Crystals of two elements and their density and volume per atom

VASP 6.6.1 calculations with AM05 supplied the density and volume per atom of the 11 crystals of two elements tabulated below. Mean atomic masses in the table come directly from the formulas, not from the calculations.

| crystal | structure | mean atomic mass (u) | density (g/cm³) | volume per atom (Å³) |
|---|---|---|---|---|
| SiB6 | Pm-3m | 13 | 2.2 | 9.939 |
| Mo4N3 | I4/mmm | 61 | 9.4 | 10.700 |
| TiAl2 | Cmmm | 34 | 3.6 | 15.551 |
| AuPt | R-3m | 196 | 20.6 | 15.815 |
| ZrSi2 | Fddd | 49 | 5.1 | 16.091 |
| Nb3W5 | Im-3m | 150 | 15.4 | 16.193 |
| ZrAl3 | I4/mmm | 43 | 4.2 | 17.018 |
| In2Cu | I4/mcm | 98 | 8.5 | 19.152 |
| Mg3Sc | Cu3Au type | 29 | 2.2 | 22.599 |
| SiPb | I-4m2 | 118 | 8.3 | 23.463 |
| GeSn | Pmma | 96 | 5.5 | 29.009 |

- In most cases, a crystal whose mean atomic mass is higher also has a higher density.
- SiPb runs against this tendency: its mean atomic mass of 118 u is higher than that of Mo4N3 (61 u), yet its density, 8.3 g/cm³, is lower than the 9.4 g/cm³ of Mo4N3.
- With more room per atom (23.463 Å³ compared with 10.700 Å³ for Mo4N3), SiPb is less dense even though its atoms are heavier. Density is the mean atomic mass divided by the volume per atom, and here the volume wins.